Collected here are 20 crystals of four elements together with their band gap and effective electron mass, as calculated in Quantum ESPRESSO 7.5 with PBEsol.

| crystal | band gap (eV) | electron mass (mₑ) |
|---|---|---|
| CsRb2ScF6 (I4/m) | 6.069 | 0.51 |
| Ca4BrClF6 (Pm) | 5.015 | 0.56 |
| KAl2TlCl8 (Cmmm) | 3.714 | 0.62 |
| ZnAl4CdO8 (Amm2) | 2.918 | 0.31 |
| SiGeSn2O8 (P1) | 2.214 | 0.43 |
| Cs2Pb2Br3Cl3 (P-4m2) | 1.625 | 0.22 |
| KSn2BiO6 (P4/mmm) | 1.557 | 0.34 |
| TaVSb2O10 (Amm2) | 1.300 | 0.49 |
| Zn5TeSeS3 (C222) | 1.286 | 0.13 |
| Mg3Zn2CdSe6 (P3m1) | 1.206 | 0.12 |
| InAgGe2O6 (R-3) | 1.023 | 0.30 |
| Li4ScNbN4 (P2/m) | 0.910 | 0.58 |
| ZnCdSi2As4 (I-4) | 0.803 | 0.06 |
| Al2BAsN4 (Cm) | 0.725 | 1.06 |
| LiNbSO2 (Cc) | 0.713 | 0.60 |
| Ti4Ni4SiGe3 (P-43m) | 0.702 | 0.89 |
| Na4ZrSnSe6 (P1) | 0.636 | 0.32 |
| Mg2Zn3HgO6 (C2) | 0.582 | 0.17 |
| BaScGeF (P4/nmm) | 0.557 | 2.31 |
| Nb2Fe2SbAs (P-4m2) | 0.436 | 0.29 |

At 2.31 mₑ, the effective electron mass of BaScGeF is the largest in the table. At the other end stands ZnCdSi2As4, whose effective electron mass of 0.06 mₑ is the smallest. Sorting the crystals by effective electron mass leaves their band gap without any recognisable pattern. Averaged over the 3 crystals that contain scandium, the effective electron mass comes to 1.13 mₑ. For the remaining crystals the mean is 0.41 mₑ.

Band gaps calculated with PBEsol are usually smaller than measured ones.